### Calculated density of states near the Fermi level, density and formation energy of crystals of space group R-3m that contain platinum

Calculated with PBEsol in GPAW, the density of states near the Fermi level, density and formation energy of 8 crystals of space group R-3m that contain platinum are collected in the table below. The column for mean atomic mass follows from each formula and is not an output of the calculations.

| crystal | DOS within 0.2 eV of the Fermi level (states/eV per atom) | density (g/cm³) | formation energy (eV/atom) | mean atomic mass (u) |
|---|---|---|---|---|
| Al4CuPt | 0.3 | 6.15 | -0.515 | 61.1 |
| Co3PtSiS2 | 0.8 | 8.38 | -0.140 | 66.3 |
| MgPt | 0.5 | 11.48 | -0.530 | 109.7 |
| FePt | 0.8 | 15.31 | -0.091 | 125.5 |
| NiPt | 1.5 | 16.18 | -0.038 | 126.9 |
| Pd5Pt3 | 2.0 | 15.75 | -0.022 | 139.7 |
| In4AuPt | 0.3 | 10.62 | -0.384 | 141.9 |
| CePt | 1.6 | 14.74 | -0.372 | 167.6 |

- Crystals with a higher density of states near the Fermi level mostly have a higher density as well, though not in every case.
- Compare Co3PtSiS2 with MgPt. The density of states near the Fermi level of Co3PtSiS2 is higher (0.8 states/eV per atom against 0.5 states/eV per atom), yet its density (8.38 g/cm³) is lower than that of MgPt (11.48 g/cm³).
- Of all entries, NiPt has the highest density at 16.18 g/cm³, while Al4CuPt has the lowest at 6.15 g/cm³.